**Table of volume per atom and maximum atomic spin moment for crystals of space group R32**

The table lists the volume per atom and maximum atomic spin moment of 9 crystals of space group R32, as calculated with PBE+U in VASP. The mean atomic mass is not a calculated result. It follows directly from the chemical formula.

\begin{tabular}{lrrr}
\hline
crystal & volume per atom (Å³) & max. spin moment of an atom (μB) & mean atomic mass (u) \\
\hline
BaNi2Bi2O7 & 18.92 & 2.0 & 65.39 \\
BaV2Sb2O7 & 19.66 & 1.8 & 49.56 \\
Sr6Cr2Rh3O15 & 13.98 & 2.8 & 45.32 \\
GdAl9Ni3 & 16.27 & 6.9 & 44.32 \\
Sr6FeCo3O12 & 12.87 & 4.2 & 43.20 \\
Ca7MnPt2O12 & 12.93 & 4.6 & 41.71 \\
Ca7MnIr2O12 & 12.85 & 4.5 & 41.45 \\
Ca7VCo2O12 & 11.92 & 1.1 & 29.15 \\
YFe3B4O12 & 10.24 & 4.4 & 24.58 \\
\hline
\end{tabular}

No clear relation between the maximum atomic spin moment and the mean atomic mass is seen in this table. The maximum atomic spin moment is largest for GdAl9Ni3 and smallest for Ca7VCo2O12, with values of 6.9 μB and 1.1 μB respectively.

Whether all of these crystals can be made is not shown by calculations of this kind, and some exist only on paper.